### Gold-doped crystals and their change in volume per atom, substitution energy and distance to the site's neighbours

This table gives calculated change in volume per atom, substitution energy and distance to the site's neighbours for 13 gold-doped crystals. All values come from PBEsol calculations that we run in the unnamed plane-wave code.

| crystal | crystal structure | defect | change in volume (%) | substitution energy (eV) | mean distance to neighbours (Å) |
|---|---|---|---|---|---|
| SnPbSe2 | P1 | Au-doped, cell of 24 atoms | −1.482 | 1.7 | 2.917 |
| In2Ag | I4/mcm | Au-doped, cell of 24 atoms | −0.089 | −0.4 | 2.906 |
| PdPtSi2 | Pmc2_1 | Au-doped, cell of 32 atoms | 0.800 | 1.7 | 2.698 |
| ZnCuAgSnTe4 | I-4 | Au-doped, cell of 40 atoms | 0.129 | 0.8 | 2.691 |
| AlPd | CsCl type | Au-doped, cell of 32 atoms | 0.731 | 1.0 | 2.680 |
| Ni2Ge | P6_3/mmc | Au-doped, cell of 36 atoms | 2.057 | 1.1 | 2.669 |
| WSi2 | I4/mmm | Au-doped, cell of 27 atoms | 1.959 | 2.7 | 2.661 |
| InCuSe2 | I-42d | Au-doped, cell of 32 atoms | −1.147 | 1.5 | 2.551 |
| GaCuSe2 | I-42d | Au-doped, cell of 40 atoms | 1.201 | 0.7 | 2.547 |
| ZnSnAs2 | I-42d | Au-doped, cell of 32 atoms | 0.527 | 0.9 | 2.496 |
| ZnCdO2 | R-3m | Au-doped, cell of 28 atoms | 1.029 | 3.3 | 2.367 |
| CaCu2O3 | Pmmn | Au-doped, cell of 48 atoms | 1.284 | 1.3 | 2.053 |
| BaCu3O4 | Cmmm | Au-doped, cell of 32 atoms | 1.351 | 1.5 | 2.010 |

The highest substitution energy we find is that of Au-doped ZnCdO2, 3.3 eV, and the lowest substitution energy is that of Au-doped In2Ag, −0.4 eV. The change in volume per atom does not follow the substitution energy in any clear way here. I treat the defects as neutral and give their energies for atoms exchanged with the pure elements.